**Calculated values of lattice parameter a and lattice parameter b: crystals of space group P2/c that contain oxygen**

Listed here are 7 crystals of space group P2/c that contain oxygen together with their lattice parameter a and lattice parameter b, as calculated in SevenNet 0.13.0 at the SevenNet-l3i5 level.

\begin{tabular}{lrr}
\hline
crystal & a (Å) & b (Å) \\
\hline
AlGaCu2O4 & 5.985 & 5.90 \\
Zn2SO4 & 5.485 & 4.59 \\
NiWO4 & 4.682 & 5.74 \\
LuNbO4 & 5.081 & 5.39 \\
NdTaO4 & 5.284 & 5.67 \\
TiSiO4 & 5.191 & 5.20 \\
LuTaO4 & 5.013 & 5.75 \\
\hline
\end{tabular}

The lattice parameter b is largest for AlGaCu2O4, at 5.90 Å, and smallest for Zn2SO4, at 4.59 Å. In this table there is no clear relation between the lattice parameter a and the lattice parameter b.